Here we collect calculated values of the Fermi velocity and lattice parameter a for 9 crystals with the Heusler structure. Every value comes from HSE06 calculations run in the unnamed plane-wave code.

```
crystal  mean Fermi velocity (×10⁵ m/s)  a (Å)
NiPd2Sn                             8.5  6.212
AgPd2Sn                            11.6  6.443
MgScAg2                             6.5  6.752
MgScAu2                             8.9  6.667
YInCu2                              8.3  6.641
MgScCu2                             6.0  6.414
AuPd2Sn                            12.0  6.449
LiCo2Ge                             7.8  5.514
Al2CuIr                            10.1  5.981
```

We find no clear pattern linking the lattice parameter a to the Fermi velocity in this set. Consider MgScCu2 6.414 Å, MgScAg2 6.752 Å, MgScAu2 6.667 Å. A single element moves down its group here, yet the lattice parameter a follows no steady trend.